Crystals that contain carbon: c-axis product of resistivity and mean free path, density of states near the Fermi level and c-axis phonon-limited resistivity at 300 K

All of the numbers in the following table come from calculations with r2SCAN, run in the unnamed code. They give the c-axis product of resistivity and mean free path, density of states near the Fermi level and c-axis phonon-limited resistivity at 300 K of 12 crystals that contain carbon.

| crystal | c-axis product of resistivity and mean free path (×10⁻¹⁶ Ω m²) | DOS within 0.2 eV of the Fermi level (states/eV per atom) | c-axis phonon-limited resistivity at 300 K (μΩ cm) |
|---|---|---|---|
| ZrHfC2 (P-6m2) | 16.566 | 0.1 | 13.24 |
| WMoC2 (P-6m2) | 25.421 | 0.2 | 11.70 |
| Hf2TaC3 (I4/mmm) | 12.708 | 0.2 | 13.58 |
| Zr3C2N (I4/mmm) | 14.678 | 0.2 | 15.46 |
| TaSiC2 (R-3m) | 9.128 | 0.2 | 17.91 |
| ZrTa2C3 (P-3m1) | 10.563 | 0.3 | 19.99 |
| ZrHfCN (P3m1) | 8.339 | 0.3 | 19.96 |
| NbC (NiAs type) | 5.282 | 0.4 | 20.89 |
| Nb2GaC (R-3m) | 12.106 | 0.4 | 34.81 |
| V2GaC (R3m) | 35.898 | 0.5 | 67.41 |
| Zr2PC (P-3m1) | 17.834 | 0.5 | 127.89 |
| VMoC2 (P-3m1) | 7.589 | 0.8 | 44.66 |

As a rule of thumb for this table, a higher c-axis phonon-limited resistivity at 300 K mostly comes with a higher density of states near the Fermi level, even if not every pair of crystals follows it. The comparison of Zr2PC with VMoC2 goes against the trend. Although Zr2PC has the higher c-axis phonon-limited resistivity at 300 K of the two, 127.89 μΩ cm rather than 44.66 μΩ cm, its density of states near the Fermi level is lower: 0.5 states/eV per atom against 0.8 states/eV per atom. Of all the crystals listed, Zr2PC has the highest c-axis phonon-limited resistivity at 300 K (127.89 μΩ cm) and WMoC2 the lowest (11.70 μΩ cm).